Each of the 11 crystals of three elements in the table has its mean nearest-neighbour distance and net spin moment per atom listed, as calculated with PBE in Quantum ESPRESSO 7.5.

| crystal | mean nearest-neighbour distance (Å) | net moment per atom (μB) |
|---|---|---|
| YCrO4 (I4_1/a) | 1.826 | 0.167 |
| SrCoO3 (cubic perovskite) | 2.074 | 0.506 |
| FeCoSi2 (P2_1) | 2.290 | 0.251 |
| VMn2Si (Heusler) | 2.454 | 0.245 |
| InFeO3 (R-3) | 2.001 | 0.000 |
| NaRuO2 (R-3m) | 2.170 | 0.250 |
| CoSO4 (Cmcm) | 1.580 | 0.500 |
| AlCo2Ni (P-6m2) | 2.482 | 0.895 |
| TiCrSe2 (P-3m1) | 2.623 | 0.988 |
| MnCrSe2 (Imm2) | 2.630 | 1.963 |
| HfVO4 (P-4m2) | 1.984 | 0.167 |

For the mean nearest-neighbour distance, the two ends of the table are CoSO4 at 1.580 Å and MnCrSe2 at 2.630 Å. Crystals with a larger mean nearest-neighbour distance mostly have a larger net spin moment per atom as well. An exception appears with VMn2Si (mean nearest-neighbour distance 2.454 Å, net spin moment per atom 0.245 μB) and SrCoO3 (mean nearest-neighbour distance 2.074 Å, net spin moment per atom 0.506 μB): the crystal with the larger mean nearest-neighbour distance, VMn2Si, has the smaller net spin moment per atom.